## Computed volume per atom, minimum direct gap and lattice parameter c of crystals of space group R-3m that contain sulfur

We run revTPSS calculations in VASP on 6 crystals of space group R-3m that contain sulfur and collect their volume per atom, minimum direct gap and lattice parameter c in the table below. One column is not a calculated result: the mean atomic mass, which we read off the formula.

| crystal | volume per atom (Å³) | mean atomic mass (u) | minimum direct gap (eV) | c (Å) |
|---|---|---|---|---|
| CsLuS2 | 25.50 | 93.0 | 2.63 | 23.585 |
| NaLaS2 | 25.49 | 56.5 | 3.01 | 19.816 |
| NaBiS2 | 23.91 | 74.0 | 1.73 | 20.379 |
| KLuS2 | 22.71 | 69.5 | 2.98 | 21.372 |
| Mg2SeS | 19.10 | 39.9 | 3.00 | 18.526 |
| LuAgS2 | 18.99 | 86.7 | 2.10 | 17.694 |

Of all these crystals, LuAgS2 shows the smallest lattice parameter c at 17.694 Å, while CsLuS2 reaches 23.585 Å, the largest lattice parameter c here. Lattice parameter c and volume per atom tend to move together here: a larger lattice parameter c usually comes with a larger volume per atom. Take KLuS2 and NaLaS2. The lattice parameter c of KLuS2 is larger, 21.372 Å against 19.816 Å, but its volume per atom, 22.71 Å³, is smaller than that of NaLaS2, 25.49 Å³.